We start from a table of 13 crystals that contain hafnium. The columns give the bulk modulus, Debye temperature and elastic constant C13, which were obtained from MACE-MPA-0 calculations run in MACE.

| crystal | structure | bulk modulus (GPa) | elastic Debye temperature (K) | C13 (GPa) |
|---|---|---|---|---|
| HfTi2C3 | P-3m1 | 252.91 | 729.05 | 140.7 |
| HfMo2N3 | P-6m2 | 325.60 | 570.00 | 225.4 |
| HfVCN | R3m | 244.87 | 549.48 | 153.8 |
| HfSi2SnO8 | I-4 | 214.93 | 546.51 | 139.6 |
| MgHfO3 | R3c | 162.10 | 517.31 | 101.9 |
| Hf2Ti3CrN6 | P-6 | 212.42 | 496.33 | 93.4 |
| HfMoN2 | P-6m2 | 280.14 | 496.19 | 178.2 |
| Sr2HfNbO6 | P4/m | 150.74 | 484.94 | 96.2 |
| Hf3AlC2 | P6_3/mmc | 176.19 | 441.53 | 95.6 |
| CsYHf2O6 | P4/mmm | 165.47 | 439.26 | 95.2 |
| HfSnPb2O6 | P4/mmm | 158.44 | 397.10 | 94.7 |
| Hf12CoAgBi4 | P-62m | 111.92 | 223.09 | 86.9 |
| KLaHf2Se6 | P4/mmm | 58.13 | 218.52 | 34.1 |

As a rule, elastic constant C13 and bulk modulus move together in this table. A higher elastic constant C13 tends to come with a higher bulk modulus, though not in every case. Compare Sr2HfNbO6 and Hf2Ti3CrN6. Sr2HfNbO6 has the higher elastic constant C13, 96.2 GPa against 93.4 GPa. But its bulk modulus, 150.74 GPa, is lower than the 212.42 GPa of Hf2Ti3CrN6. Reading down the bulk modulus column, HfMo2N3 has the highest value at 325.60 GPa, and KLaHf2Se6 has the lowest at 58.13 GPa.